Table of minimum optical phonon frequency, maximum zone-centre phonon frequency without LO shift, mean nearest-neighbour distance and density for crystals of two elements

Calculations with AM05 in Quantum ESPRESSO were carried out for 9 crystals of two elements, and the resulting minimum optical phonon frequency, maximum zone-centre phonon frequency without LO shift, mean nearest-neighbour distance and density are collected in the table.

| crystal | min. optical phonon at Γ (cm⁻¹) | max. phonon at Γ, no LO shift (cm⁻¹) | mean nearest-neighbour distance (Å) | density (g/cm³) |
|---|---|---|---|---|
| LaSc2 (cubic Laves) | -132 | 167.8 | 3.326 | 4.3 |
| Ir3Si (Cu3Au type) | 74 | 218.8 | 2.675 | 18.5 |
| Ir2Sb (antifluorite) | 154 | 229.5 | 2.592 | 15.7 |
| Mg3In (Cu3Au type) | 129 | 246.0 | 3.161 | 3.5 |
| NbAs (I4_1md) | 146 | 270.1 | 2.602 | 8.1 |
| NbP (I4_1md) | 182 | 391.0 | 2.514 | 6.6 |
| Ti2N (CdI2 type) | 210 | 594.2 | 2.070 | 5.0 |
| PtO (P4_2/mmc) | 135 | 636.2 | 2.037 | 13.8 |
| YH2 (fluorite) | 938 | 1109.7 | 2.234 | 4.4 |

Of all entries, YH2 has the highest minimum optical phonon frequency, at 938 cm⁻¹, while LaSc2 has the lowest minimum optical phonon frequency, at -132 cm⁻¹. On the whole, maximum zone-centre phonon frequency without LO shift increases along with minimum optical phonon frequency: where the minimum optical phonon frequency is higher, the maximum zone-centre phonon frequency without LO shift is usually higher too. Exceptions exist, such as Ir2Sb compared with PtO. The minimum optical phonon frequency of Ir2Sb (154 cm⁻¹) is higher than that of PtO (135 cm⁻¹), but its maximum zone-centre phonon frequency without LO shift (229.5 cm⁻¹) is lower than 636.2 cm⁻¹. If a negative frequency is found in the phonon table, it corresponds to an imaginary mode, and the structure is then not stable in this form.